## A table of films with (11-20) faces with their electron affinity and band gap

In this exercise we look at 12 films with (11-20) faces. For each one, the electron affinity and band gap were calculated with PBE, using Quantum ESPRESSO. All crystal structures were first relaxed with PBEsol, and the calculations were then done on those structures.

| crystal | crystal structure | film | electron affinity (eV) | band gap (eV) |
|---|---|---|---|---|
| Y2O3(11-20) | P-3m1 | 5.5 Å | 1.67 | 2.1 |
| CaPbTeSe(11-20) | – | 9 Å, Se at the surface | 3.07 | 1.5 |
| SiGe2Sn(11-20) | R3m | 4.1 Å, H-capped | 3.10 | 1.9 |
| CaPbTe2(11-20) | – | 9 Å, Te at the surface | 3.24 | 1.4 |
| Pb2TeS(11-20) | R-3m | 4.4 Å | 3.27 | 1.5 |
| Si5Sn(11-20) | P3m1 | 5.9 Å, H-capped | 3.36 | 1.5 |
| CdPbSeS(11-20) | R3m | 6.0 Å | 3.50 | 1.5 |
| Mg2AsI(11-20) | R3m | 11.0 Å | 3.66 | 1.3 |
| Al2TeC(11-20) | R3m | 7.3 Å | 3.84 | 0.8 |
| BiSb(11-20) | R3m | 13.3 Å | 4.18 | 0.2 |
| ZnHgTeSe(11-20) | P3m1 | 8.6 Å | 4.25 | 1.1 |
| MgCdSe2(11-20) | R-3m | 7.9 Å | 4.43 | 0.6 |

Reading down the electron affinity column, MgCdSe2(11-20) has the largest value at 4.43 eV, and Y2O3(11-20) has the smallest at 1.67 eV. In most rows, the band gap is smaller when the electron affinity is larger. This is a tendency rather than a strict rule. An exception appears with CdPbSeS(11-20) and CaPbTe2(11-20). Although CdPbSeS(11-20) has the larger electron affinity (3.50 eV against 3.24 eV), its band gap of 1.5 eV is larger than the 1.4 eV of CaPbTe2(11-20).